## Table of density, formation energy and volume per atom for crystals of space group I-4m2

I ran LDA calculations in the unnamed plane-wave code for 12 crystals of space group I-4m2, and the table collects their density, formation energy and volume per atom.

| crystal | density (g/cm³) | formation energy (eV/atom) | volume per atom (Å³) |
|---|---|---|---|
| Sc2Te2Se | 5.1 | -1.0944 | 27.805 |
| YNbSiGeSe8 | 5.1 | -0.5976 | 24.572 |
| CdPbSeS | 7.7 | -0.4864 | 23.326 |
| Si2Sn3C | 5.2 | 0.5352 | 22.423 |
| Si12Sn3C | 3.6 | 0.2593 | 20.454 |
| SrTaNiAs2 | 8.2 | -0.6629 | 19.429 |
| GeSn3C2 | 6.6 | 0.5984 | 19.021 |
| SrNiWAs2 | 8.4 | -0.4658 | 18.970 |
| Si2Ge3C | 4.5 | 0.3902 | 17.484 |
| CaCoNiSi2 | 5.0 | -0.7172 | 14.215 |
| FeO | 5.8 | -1.0645 | 10.197 |
| VO | 5.6 | -1.8981 | 9.924 |

The largest volume per atom in the table belongs to Sc2Te2Se (27.805 Å³), the smallest to VO (9.924 Å³). Knowing the formation energy of a crystal here tells you little about its volume per atom. Averaged over the 3 crystals that contain selenium, the volume per atom is 25.234 Å³, against 16.902 Å³ for the rest.

LDA usually gives volumes slightly smaller than measured, and so densities slightly too high.